## Computed net spin moment per atom and degree of spin polarisation near the Fermi level across crystals of three elements

So far, 13 crystals of three elements have been calculated with PW91 in FLEUR, and their net spin moment per atom and degree of spin polarisation near the Fermi level are listed in the table. All structures come from an earlier relaxation with PBEsol. Only the mean atomic mass does not come from the calculations, since it follows directly from the formula.

| crystal | structure | net moment per atom (μB) | mean atomic mass (u) | degree of spin polarisation (%) |
|---|---|---|---|---|
| In3CoAu2 | P3m1 | 0.242 | 133 | 31.9 |
| TmInAg2 | Heusler | 0.336 | 125 | 86.4 |
| Fe2Ni3Pt3 | P4mm | 1.129 | 109 | 54.0 |
| HfCoSi | half-Heusler | 0.270 | 89 | 26.9 |
| Cs2IrCl6 | Fm-3m | 0.111 | 75 | 87.0 |
| RuPbO3 | cubic perovskite | 0.299 | 71 | 8.3 |
| Mn2TeS | P3m1 | 2.393 | 67 | 58.5 |
| MnCo2Ge | Heusler | 1.250 | 61 | 98.5 |
| Fe2CoNi | P4/mmm | 1.946 | 57 | 76.2 |
| MnFe2Co | Immm | 1.933 | 56 | 24.6 |
| LaCoO3 | cubic perovskite | 0.267 | 49 | 76.9 |
| HfVO4 | Cmmm | 0.167 | 49 | 100.0 |
| Mn3ZnC | Pm-3m | 1.134 | 48 | 28.8 |

The highest degree of spin polarisation near the Fermi level in the table belongs to HfVO4, at 100.0 %, and the lowest to RuPbO3, at 8.3 %. In this table, net spin moment per atom and degree of spin polarisation near the Fermi level show no clear relation to each other.